We use the unnamed code to calculate, with r2SCAN, the mean nearest-neighbour distance, work function and surface energy of 7 films that contain copper. The table collects the results.

| crystal | crystal structure | film | mean nearest-neighbour distance (Å) | work function (eV) | surface energy (J/m²) |
|---|---|---|---|---|---|
| NiCu2(010) | Immm | 3.5 Å | 2.4155 | 4.873 | 2.0 |
| Ni2Cu5(100) | C2/m | 12.3 Å | 2.4551 | 4.585 | 2.0 |
| Cu3Pd(311) | Cu3Au type | 5.5 Å | 2.4947 | 4.548 | 1.8 |
| NiCu5(100) | C2/m | 18.4 Å | 2.4904 | 4.860 | 1.6 |
| Al6Ni2CuPt(11-20) | P3m1 | 8.2 Å | 2.4191 | 4.809 | 1.6 |
| Cu3Sn(0001) | P6_3/mmc | 8.5 Å | 2.6011 | 4.510 | 1.0 |
| Cu2GeTe3(010) | Imm2 | 18.8 Å | 2.5403 | 4.689 | 0.3 |

The work function ranges from 4.510 eV for Cu3Sn(0001) to 4.873 eV for NiCu2(010). The mean nearest-neighbour distance and the work function mostly move in opposite directions in this table. The tendency fails for NiCu5(100) against Ni2Cu5(100): the mean nearest-neighbour distance of NiCu5(100) is larger (2.4904 Å versus 2.4551 Å), and still its work function is larger (4.860 eV versus 4.585 eV). The mean work function comes to 4.782 eV for the 4 crystals that contain nickel, against 4.582 eV for the rest.